### Crystals of three elements compared by elastic constant C13, elastic constant C33 and bulk modulus

Below are the elastic constant C13, elastic constant C33 and bulk modulus of 9 crystals of three elements. The values are results of MACE-MPA-0 calculations carried out with MACE.

| crystal | C13 (GPa) | C33 (GPa) | bulk modulus (GPa) |
|---|---|---|---|
| Hf5C4N (R-3m) | 147.95 | 514.6 | 279.15 |
| CoNi2Pd (R3m) | 114.23 | 356.0 | 198.91 |
| Fe3Co2Ni (P-3m1) | 99.50 | 377.6 | 190.98 |
| Zr6FeS2 (P-62m) | 130.61 | 239.5 | 151.33 |
| ScIn3O6 (P-3m1) | 92.50 | 197.3 | 147.01 |
| GeSnS2 (P4/mmm) | 27.53 | 148.9 | 66.66 |
| Hg6SeS5 (P3m1) | 31.13 | 79.5 | 46.23 |
| LiMnS2 (R-3m) | 18.32 | 66.2 | 39.73 |
| SrPBr (I4mm) | 0.37 | 16.2 | 16.11 |

The bulk modulus and the elastic constant C33 tend to increase together: crystals with a higher bulk modulus mostly have a higher elastic constant C33. This does not hold for CoNi2Pd and Fe3Co2Ni: CoNi2Pd has the higher bulk modulus of the two, 198.91 GPa compared with 190.98 GPa, while its elastic constant C33 of 356.0 GPa is lower than the 377.6 GPa of Fe3Co2Ni. Of all crystals in the table, Hf5C4N has the highest bulk modulus, at 279.15 GPa. SrPBr has the lowest, at 16.11 GPa.